## Films with (010) faces: mean nearest-neighbour distance, electron affinity and band gap from calculation

The table lists the calculated mean nearest-neighbour distance, electron affinity and band gap of 9 films with (010) faces, obtained at the PBEsol level with Quantum ESPRESSO 7.5.

| crystal | crystal structure | film | mean nearest-neighbour distance (Å) | electron affinity (eV) | band gap (eV) |
|---|---|---|---|---|---|
| PdSeS(010) | P2_1/c | 5.7 Å | 2.2620 | 4.68 | 0.534 |
| Ga3InAs2P2(010) | Cm | 8.0 Å | 2.3861 | 4.07 | 1.061 |
| AlGa2N3(010) | Imm2 | 9.5 Å | 1.8824 | 3.85 | 2.078 |
| Zn2Cd2TeSe3(010) | Cm | 6.3 Å | 2.4851 | 3.82 | 1.795 |
| Pb5SeS4(010) | Immm | 8.9 Å | 2.8753 | 3.63 | 0.804 |
| CaZnF4(010) | Cmmm | 7.1 Å | 2.0551 | 3.27 | 4.813 |
| Na2LiN3O6(010) | Imm2 | 5.1 Å | 1.5270 | 2.67 | 2.357 |
| Ti2N2O(010) | Cmc2_1 | 9.0 Å | 1.8101 | 2.65 | 2.068 |
| LiBO2(010) | P2_1/c | 6.6 Å | 1.4822 | 1.10 | 5.271 |

Crystals with a larger electron affinity mostly had a smaller band gap. The tendency did not hold for AlGa2N3(010) and Pb5SeS4(010). Although AlGa2N3(010) had the larger electron affinity, 3.85 eV against 3.63 eV, its band gap was larger (2.078 eV against 0.804 eV).

At one end of the range was PdSeS(010), with an electron affinity of 4.68 eV. At the other was LiBO2(010), with 1.10 eV. The mean electron affinity was 2.14 eV for the 3 crystals that contain oxygen and 3.89 eV for the remainder.